Computed formation energy and effective hole mass of crystals of space group R3m

The table below contains 15 crystals of space group R3m. For each of them it gives the formation energy and effective hole mass, which were calculated with PBEsol using VASP.

\begin{tabular}{lrr}
\hline
crystal & formation energy (eV/atom) & hole mass (mₑ) \\
\hline
Sr3VMnO8 & -2.67 & 3.314 \\
CaSn2PbO6 & -1.85 & 1.298 \\
MgZn4O5 & -1.72 & 0.538 \\
Mg3CdSeS3 & -1.17 & 0.559 \\
K2IBrO6 & -0.92 & 0.895 \\
Hf2NiPtSn2 & -0.84 & 0.521 \\
MgZn4Se5 & -0.77 & 0.263 \\
Na2Cd3Se3S & -0.68 & 0.322 \\
MgZn3Cd3Se7 & -0.68 & 0.236 \\
Zn2Cd3Se2S3 & -0.64 & 0.246 \\
Zn2Cd2TeSe3 & -0.53 & 0.171 \\
Zn4CdTe5 & -0.38 & 0.222 \\
Al4GaSbAs4 & -0.34 & 0.189 \\
Al2Ga2InAs5 & -0.32 & 0.117 \\
Al3In4As4P3 & -0.30 & 0.147 \\
\hline
\end{tabular}

The formation energy ranges from -2.67 eV/atom for Sr3VMnO8 to -0.30 eV/atom for Al3In4As4P3. In most cases, a crystal whose effective hole mass is larger has a formation energy that is lower, although there are exceptions. K2IBrO6 and MgZn4O5 go against this tendency. The effective hole mass of K2IBrO6 (0.895 mₑ) is larger than that of MgZn4O5 (0.538 mₑ), yet its formation energy (-0.92 eV/atom) is higher than the formation energy of MgZn4O5 (-1.72 eV/atom). If the table is split into the 4 crystals that contain oxygen and the rest, the mean formation energy is -1.79 eV/atom for the first group and -0.60 eV/atom for the second.